The table lists the maximum zone-centre phonon frequency without LO shift and minimum direct gap of 14 crystals that contain oxygen, calculated with HISS in the unnamed code.

```
crystal    structure  max. phonon at Γ, no LO shift (cm⁻¹)  minimum direct gap (eV)
Hf2SiGeO8      I-4m2                               1018.21                      8.2
MgO2            Pa-3                               1049.98                      8.1
Zr2SiGeO8      I-4m2                               1007.63                      7.8
LuGaO3          R-3c                                770.13                      6.9
ScGaO3          R-3c                                752.16                      6.7
HfZn2SiO6         R3                                840.59                      6.6
Zn2SiSnO6         R3                                820.74                      5.5
Nb2O5           C2/m                                861.27                      5.3
GaAgO2          R-3m                                706.92                      4.5
SnO2          rutile                                814.89                      4.4
Bi2SeO2       I4/mmm                                450.07                      2.6
CdO         wurtzite                                480.22                      1.9
La2TaN3O        Immm                                677.44                      1.8
Lu2TaN3O        Immm                                828.46                      1.8
```

As a tendency, the maximum zone-centre phonon frequency without LO shift increases with the minimum direct gap. GaAgO2 and Lu2TaN3O are one exception to this tendency: GaAgO2 has the larger minimum direct gap (4.5 eV against 1.8 eV), yet its maximum zone-centre phonon frequency without LO shift is lower (706.92 cm⁻¹ against 828.46 cm⁻¹). The mean maximum zone-centre phonon frequency without LO shift is 921.79 cm⁻¹ for the 4 crystals that contain silicon and 739.15 cm⁻¹ for the others. The maximum zone-centre phonon frequency without LO shift ranges from 450.07 cm⁻¹ for Bi2SeO2 to 1049.98 cm⁻¹ for MgO2.